**Computed band gap, density of states near the Fermi level and surface energy across films with (100) faces that contain phosphorus**

The table below lists the band gap, density of states near the Fermi level and surface energy of 10 films with (100) faces that contain phosphorus, calculated with PBEsol in Quantum ESPRESSO.

```
crystal         crystal structure    film  band gap (eV)  DOS within 0.2 eV of the Fermi level (states/eV per atom)  surface energy (J/m²)
Sb2PClO(100)               P4/nmm   5.8 Å          0.000                                                       0.19                   0.44
SrSnP(100)                 P4/nmm   4.3 Å          0.000                                                       0.36                   0.73
KNi2Sb2P2(100)               Immm   9.4 Å          0.000                                                       0.48                   0.88
NiSi2P3(100)                 Imm2  10.5 Å          0.000                                                       0.44                   1.02
YCuAsP(100)                P4/nmm   3.8 Å          0.000                                                       0.36                   1.27
NbPSe(100)                   Immm   6.9 Å          0.000                                                       0.61                   1.44
Ru2AsP(100)                Pmn2_1   4.8 Å          0.000                                                       1.03                   1.72
CoP(100)                     Pnma  10.0 Å          0.000                                                       0.55                   2.33
WP(100)                      Pnma   8.5 Å          0.000                                                       0.54                   2.52
Ta2AsP(100)                  Imm2   5.0 Å          0.000                                                       0.69                   2.73
```

As a general tendency, a higher density of states near the Fermi level goes with a higher surface energy in this table. Compare KNi2Sb2P2(100) with YCuAsP(100). The density of states near the Fermi level of KNi2Sb2P2(100) is higher (0.48 states/eV per atom against 0.36 states/eV per atom), yet its surface energy (0.88 J/m²) is lower than that of YCuAsP(100) (1.27 J/m²). Of all entries, Ta2AsP(100) has the highest surface energy at 2.73 J/m², while Sb2PClO(100) has the lowest at 0.44 J/m².